Crystals of space group Imma: calculated maximum zone-centre phonon frequency without LO shift, minimum optical phonon frequency and density

What follows is a table of 13 crystals of space group Imma together with their maximum zone-centre phonon frequency without LO shift, minimum optical phonon frequency and density, each value calculated with rigid-ion Morse in LAMMPS 22 Jul 2025.

```json
[
  {"crystal": "BaZrTi2O7", "max. phonon at Γ, no LO shift (cm⁻¹)": 1095.5, "min. optical phonon at Γ (cm⁻¹)": 73, "density (g/cm³)": 5.21},
  {"crystal": "LiTiCrO4", "max. phonon at Γ, no LO shift (cm⁻¹)": 841.4, "min. optical phonon at Γ (cm⁻¹)": 129, "density (g/cm³)": 3.81},
  {"crystal": "BaTi2SnO7", "max. phonon at Γ, no LO shift (cm⁻¹)": 1095.4, "min. optical phonon at Γ (cm⁻¹)": -51, "density (g/cm³)": 5.59},
  {"crystal": "TiMnZnO4", "max. phonon at Γ, no LO shift (cm⁻¹)": 759.3, "min. optical phonon at Γ (cm⁻¹)": 121, "density (g/cm³)": 4.88},
  {"crystal": "MgAl2O4", "max. phonon at Γ, no LO shift (cm⁻¹)": 875.3, "min. optical phonon at Γ (cm⁻¹)": 213, "density (g/cm³)": 3.70},
  {"crystal": "Mg2ZrO4", "max. phonon at Γ, no LO shift (cm⁻¹)": 808.2, "min. optical phonon at Γ (cm⁻¹)": 139, "density (g/cm³)": 4.02},
  {"crystal": "BaZrSn2O7", "max. phonon at Γ, no LO shift (cm⁻¹)": 1099.6, "min. optical phonon at Γ (cm⁻¹)": -91, "density (g/cm³)": 6.42},
  {"crystal": "TiMnO3", "max. phonon at Γ, no LO shift (cm⁻¹)": 859.5, "min. optical phonon at Γ (cm⁻¹)": -58, "density (g/cm³)": 4.67},
  {"crystal": "MgZnGeO4", "max. phonon at Γ, no LO shift (cm⁻¹)": 858.6, "min. optical phonon at Γ (cm⁻¹)": 127, "density (g/cm³)": 5.19},
  {"crystal": "CaMnSnO4", "max. phonon at Γ, no LO shift (cm⁻¹)": 758.0, "min. optical phonon at Γ (cm⁻¹)": 103, "density (g/cm³)": 4.75},
  {"crystal": "TiZnO3", "max. phonon at Γ, no LO shift (cm⁻¹)": 839.8, "min. optical phonon at Γ (cm⁻¹)": -65, "density (g/cm³)": 5.26},
  {"crystal": "MgCoGeO4", "max. phonon at Γ, no LO shift (cm⁻¹)": 835.0, "min. optical phonon at Γ (cm⁻¹)": 153, "density (g/cm³)": 4.97},
  {"crystal": "SrSnO3", "max. phonon at Γ, no LO shift (cm⁻¹)": 859.4, "min. optical phonon at Γ (cm⁻¹)": 31, "density (g/cm³)": 6.31}
]
```

Across the table, crystals with a higher minimum optical phonon frequency mostly have a lower density, although the link is not strict. One exception is MgZnGeO4 compared with TiMnO3. Although the minimum optical phonon frequency of MgZnGeO4 is higher, at 127 cm⁻¹ against −58 cm⁻¹, its density of 5.19 g/cm³ is higher than the 4.67 g/cm³ of TiMnO3. Another case that does not follow the tendency involves MgCoGeO4 and LiTiCrO4. The minimum optical phonon frequency of MgCoGeO4 is higher (153 cm⁻¹ against 129 cm⁻¹), but its density of 4.97 g/cm³ is higher than that of LiTiCrO4, which is 3.81 g/cm³. Among all entries, BaZrSn2O7 shows the highest density and MgAl2O4 the lowest density, with values of 6.42 g/cm³ and 3.70 g/cm³ respectively. If the crystals that contain tin are taken separately, their 4 values of density average 5.77 g/cm³, whereas the others average 4.63 g/cm³. For LiTiCrO4 and MgZnGeO4, the minimum optical phonon frequency is almost equal, at 129 cm⁻¹ and 127 cm⁻¹, whereas the density is clearly different, at 3.81 g/cm³ and 5.19 g/cm³. A negative value among the phonon frequencies below marks an imaginary mode, which tells us that the crystal is not stable in this form. These calculations leave open whether all the crystals can be made, since some of them have so far existed only on paper.